The following table summarises change in volume per atom and maximum gap near the Fermi level for 14 point defects in crystals that contain selenium. The values were computed in the unnamed plane-wave code at the r2SCAN+D3(BJ) level.

| crystal | crystal structure | defect | change in volume (%) | max. gap near the Fermi level (eV) |
|---|---|---|---|---|
| WSe2 | P6_3/mmc | Al-doped, cell of 24 atoms | 1.47 | 0.748 |
| KNaSe | half-Heusler | As-doped, cell of 24 atoms | 1.10 | 1.572 |
| Se | P3_221 | 3.7% Bi | 0.57 | 0.260 |
| MoSe2 | P6_3/mmc | Ir-doped, cell of 24 atoms | 0.38 | 0.392 |
| Ga8Se5S3 | P3m1 | As-doped, cell of 48 atoms | -0.01 | 0.900 |
| HfSe2 | CdI2 type | 5.56% In | -0.06 | 0.802 |
| GaInCuAgSe4 | I-4 | Hg-doped, cell of 32 atoms | -0.10 | 0.399 |
| WMoSe2S2 | Pm | 12.5% Re | -0.30 | 0.785 |
| GeSe2 | I-42d | Si-doped, cell of 48 atoms | -0.31 | 1.847 |
| Ga2AgAsSe2 | I-4m2 | Zn-doped, cell of 30 atoms | -0.42 | 0.502 |
| GaInTeSe | R3m | 25% Si | -0.55 | 0.507 |
| W2Mo3Se7S3 | Cm | P-doped, cell of 30 atoms | -0.98 | 0.787 |
| GaIn3Te2Se2 | P3m1 | 8.33% Si | -1.10 | 0.429 |
| HfSnSe2S2 | P3m1 | F-doped, cell of 24 atoms | -1.83 | 1.015 |

At the ends of the range of the maximum gap near the Fermi level stand Si-doped GeSe2 (1.847 eV) and Se with 3.7% Bi (0.260 eV). Within this set, the maximum gap near the Fermi level cannot be inferred from the change in volume per atom, as no clear relation between them is seen. A mean maximum gap near the Fermi level of 0.445 eV is obtained for the 3 crystals that contain indium, compared with 0.874 eV for the rest.